# Computed maximum zone-centre phonon frequency without LO shift, bulk modulus, Debye temperature and Poisson's ratio for crystals of space group Pm

Listed here are the maximum zone-centre phonon frequency without LO shift, bulk modulus, Debye temperature and Poisson's ratio of 15 crystals of space group Pm. Each value was computed with PET-OMat-S in UPET. Not all of these crystals may be possible to make. The calculations do not show this. Some are known only on paper.

| crystal | max. phonon at Γ, no LO shift (cm⁻¹) | bulk modulus (GPa) | elastic Debye temperature (K) | Poisson's ratio |
|---|---|---|---|---|
| Sb2Te2Se | 180.20 | 13 | 116.86 | 0.26 |
| AlIn7Sb2P6 | 382.49 | 52 | 263.33 | 0.28 |
| In3Ni3Sn2 | 214.02 | 71 | 192.54 | 0.38 |
| ZrNi2PdSi4 | 438.90 | 137 | 395.71 | 0.33 |
| ScNbNi2 | 241.68 | 139 | 312.78 | 0.38 |
| TiPt7Si5Ge3 | 380.02 | 147 | 261.15 | 0.36 |
| Hf2NiPtSi4 | 375.28 | 152 | 310.13 | 0.35 |
| Ni2PtIrSi2Ge2 | 373.83 | 160 | 353.04 | 0.31 |
| ScAlGa2N4 | 686.48 | 161 | 604.11 | 0.29 |
| Co6NiPd | 283.02 | 166 | 457.52 | 0.27 |
| ScAlB2N4 | 1180.29 | 169 | 668.74 | 0.35 |
| Ir4Si3Ge | 411.32 | 198 | 336.46 | 0.32 |
| CoIr3Si4 | 456.96 | 206 | 400.91 | 0.30 |
| Mn3CoB4 | 744.07 | 248 | 792.00 | 0.24 |
| Hf3Nb2Mo3N8 | 572.88 | 267 | 555.09 | 0.27 |

Where the Debye temperature is higher, the maximum zone-centre phonon frequency without LO shift is mostly higher as well. An exception is Co6NiPd. It has a higher Debye temperature than AlIn7Sb2P6 (457.52 K and 263.33 K), yet a lower maximum zone-centre phonon frequency without LO shift (283.02 cm⁻¹ and 382.49 cm⁻¹).